Results for films with (010) faces: mean nearest-neighbour distance, surface energy and work function

The table below lists the mean nearest-neighbour distance, surface energy and work function of 14 films with (010) faces, all calculated with PBE in GPAW.

\begin{tabular}{lrrrrr}
\hline
crystal & crystal structure & film & mean nearest-neighbour distance (Å) & surface energy (J/m²) & work function (eV) \\
\hline
TiSi(010) & Pnma & 3.6 Å & 2.494 & 1.92 & 4.288 \\
HfPtSi(010) & Pnma & 3.9 Å & 2.571 & 1.99 & 4.500 \\
VO2(010) & Pnma & 3.9 Å & 1.790 & 0.28 & 5.010 \\
Ni2SiGe(010) & Pmc2\_1 & 5.8 Å & 2.285 & 1.90 & 4.339 \\
Cu2AgSn(010) & P2\_1/m & 4.5 Å & 2.676 & 0.74 & 4.420 \\
TaNbP4(010) & Cm & 8.2 Å & 2.414 & 1.86 & 4.468 \\
Al3SbAs2(010) & Imm2 & 6.3 Å & 2.511 & 0.71 & 4.904 \\
FeNi(010) & P4/mmm & 5.4 Å & 2.454 & 2.27 & 4.549 \\
NbVAs4(010) & Cm & 10.1 Å & 2.536 & 1.46 & 4.476 \\
TiVCo2Si2(010) & P2\_1/m & 7.3 Å & 2.329 & 2.77 & 4.546 \\
PdPtSi2(010) & P2\_1/m & 7.1 Å & 2.403 & 1.39 & 4.771 \\
TaNbCN(010) & Cm & 7.5 Å & 2.138 & 2.76 & 4.169 \\
CuAu(010) & C2/m & 13.7 Å & 2.673 & 1.09 & 4.670 \\
Ru2AsP(010) & Pmc2\_1 & 19.4 Å & 2.308 & 1.87 & 4.175 \\
\hline
\end{tabular}

For these crystals, knowing the surface energy tells you little about the mean nearest-neighbour distance. The mean nearest-neighbour distance ranges from 1.790 Å for VO2(010) up to 2.676 Å for Cu2AgSn(010).